Crystals of three elements compared by effective electron mass and density

Each row is one of 10 crystals of three elements, with its calculated effective electron mass and density. The method was r2SCAN+D3(BJ), and the program was the unnamed code.

| crystal | electron mass (mₑ) | density (g/cm³) |
|---|---|---|
| AlGa2As3 (P3m1) | 0.08 | 4.818 |
| Al3PN2 (Amm2) | 0.26 | 2.137 |
| SnSeS (P3m1) | 0.37 | 5.164 |
| Y3InO6 (Pc) | 0.46 | 5.875 |
| PtSnS4 (P2/m) | 0.51 | 5.877 |
| ScAlTe3 (P3m1) | 0.57 | 4.803 |
| SrCa2F6 (I4/mmm) | 0.60 | 3.669 |
| CaH6C2 (P2_1/c) | 0.76 | 1.441 |
| Zr3HfO8 (P-4m2) | 0.90 | 7.204 |
| H8C16O3 (P2_12_12_1) | 2.30 | 1.545 |

The effective electron mass ranges from 0.08 mₑ for AlGa2As3 to 2.30 mₑ for H8C16O3. Density and effective electron mass show no clear relation in this table.